The minimum direct gaps of 7 crystals of space group I-42d have been calculated with MN12-SX, using VASP 6.6.1. The results are collected in the following table. Before the values were calculated, the structures were relaxed with PBEsol. The mean atomic mass is included for reference and follows from the formula rather than from the calculations.

```
crystal  mean atomic mass (u)  minimum direct gap (eV)
NaGaS2                     39                     3.71
GaCuS2                     49                     2.17
AgGaS2                     60                     2.17
NaAlTe2                    76                     3.10
GaAuS2                     83                     0.97
AlAgTe2                    98                     2.14
AlAuTe2                   120                     1.22
```

The smallest minimum direct gap was calculated for GaAuS2 and the largest for NaGaS2, with values of 0.97 eV and 3.71 eV respectively. Crystals with a larger minimum direct gap tend to have a lower mean atomic mass. This tendency is not followed by NaAlTe2 and GaCuS2. Although NaAlTe2 has the larger minimum direct gap (3.10 eV, compared with 2.17 eV for GaCuS2), its mean atomic mass of 76 u is higher than the 49 u of GaCuS2.